Calculated minimum direct gaps for crystals of three elements

Using VASP and the r2SCAN0 method, we computed the minimum direct gaps for 13 crystals of three elements, and the table gathers them in one place. The atomic positions and cell shapes come from an earlier relaxation with PBE, a different method from the one used for the values themselves. Unlike the other columns, the mean atomic mass requires no calculation of the crystal. The formula alone fixes it.

| crystal | structure | mean atomic mass (u) | minimum direct gap (eV) |
|---|---|---|---|
| La2TiO5 | Pnma | 51 | 6.234 |
| TlCdCl3 | cubic perovskite | 85 | 5.195 |
| Rb2SnCl6 | Fm-3m | 56 | 4.840 |
| SrZrO3 | cubic perovskite | 45 | 6.401 |
| AlTlH4 | I4/mcm | 39 | 1.538 |
| SiPbC2 | P-4m2 | 65 | 2.626 |
| HfTiO4 | P-4m2 | 48 | 5.011 |
| Zn5Te3Se2 | Cm | 87 | 2.807 |
| Ga2SbP | P-4m2 | 73 | 1.787 |
| GePb2O6 | C222 | 65 | 3.013 |
| GeSnO4 | Cmmm | 43 | 3.637 |
| LaLuO3 | I4/mcm | 72 | 5.489 |
| Sc2AlN3 | I4/mmm | 26 | 2.540 |

The minimum direct gap ranges from 1.538 eV for AlTlH4 up to 6.401 eV for SrZrO3. Knowing the mean atomic mass of a crystal here tells us little about its minimum direct gap. Ga2SbP and LaLuO3 are a near match in mean atomic mass (73 u and 72 u) but not in minimum direct gap, which is 1.787 eV for Ga2SbP and 5.489 eV for LaLuO3. The 6 crystals that contain oxygen have a mean minimum direct gap of 4.964 eV, while the rest average 3.048 eV.